## A table of transverse speed of sound and volume per atom for crystals that contain tellurium

We begin with a table of 12 crystals that contain tellurium and their transverse speed of sound and volume per atom. The values come from calculations with PET-MAD-S 1.6, carried out in UPET 0.3.1.

```
crystal             transverse speed of sound (km/s)  volume per atom (Å³)
Pt2TeSe2S (Cm)                                 1.635                  22.6
Pd4Sb4Te3Se (R3)                               1.906                  23.6
Zn6Te5Se (Cm)                                  2.095                  27.5
Cd6TeSe3S2 (Pm)                                1.676                  28.6
SnPb2TeS2 (P3m1)                               1.844                  28.7
MgCu2SnTe4 (I-4)                               1.766                  30.0
MgTe (P6_422)                                  1.971                  30.2
ZnCd3Te2Se2 (Cmm2)                             1.740                  30.2
Ca4Te3Se (Pm-3m)                               2.603                  31.0
LiZnPTe4 (I-4)                                 1.553                  31.5
Ca3SnTe4 (Pm-3m)                               2.339                  32.4
Sn2Sb2Te5 (P-1)                                1.748                  34.3
```

- The volume per atom ranges from 22.6 Å³ for Pt2TeSe2S to 34.3 Å³ for Sn2Sb2Te5.
- The transverse speed of sound and the volume per atom seem to vary independently of each other in this table.
- The 6 crystals that contain selenium have a mean volume per atom of 27.2 Å³, while the others average 31.2 Å³.

The calculations describe each crystal as if it existed, but they do not show that it can be made, and some of these crystals exist only on paper.